## Calculated formation energy, density of states near the Fermi level and volume per atom for crystals of space group R3m

The table lists 15 crystals of space group R3m with their formation energy, density of states near the Fermi level and volume per atom. All values were calculated with PBE in CP2K.

| crystal | formation energy (eV/atom) | DOS within 0.2 eV of the Fermi level (states/eV per atom) | volume per atom (Å³) |
|---|---|---|---|
| MgSiSb2 | 0.0893 | 0.31 | 32.238 |
| Si3Sn2 | 0.1992 | 0.12 | 26.436 |
| LiSnTeSe | −0.6024 | 0.32 | 25.739 |
| Li2MgGe2Sn | −0.1936 | 0.16 | 22.180 |
| In2PN | 0.0860 | 0.12 | 21.232 |
| V3RuO6 | −1.6479 | 0.63 | 20.466 |
| V3CrO6 | −1.8850 | 0.44 | 18.734 |
| Zr2Si3Ge3C2 | 0.1848 | 0.60 | 18.054 |
| ZrTaSiN | −0.8216 | 0.36 | 14.778 |
| Zr3N2 | −1.3718 | 0.74 | 14.753 |
| TiWGeC | −0.3632 | 0.62 | 13.662 |
| Zn2Si2C3 | 0.4848 | 0.18 | 11.465 |
| ZrNb4C2N3 | −0.9824 | 0.42 | 11.420 |
| HfNb3WC5 | −0.5673 | 0.31 | 11.238 |
| TaVCN | −0.8611 | 0.43 | 10.021 |

Of the crystals listed, 3 contain tin. Their mean density of states near the Fermi level is 0.20 states/eV per atom. The mean for the remainder is 0.43 states/eV per atom. On the whole, the density of states near the Fermi level is lower where the formation energy is higher. This is a tendency, not a law. Compare Zr2Si3Ge3C2 and LiSnTeSe. The formation energy of Zr2Si3Ge3C2 is higher, at 0.1848 eV/atom against −0.6024 eV/atom. Yet its density of states near the Fermi level is higher: 0.60 states/eV per atom against 0.32 states/eV per atom.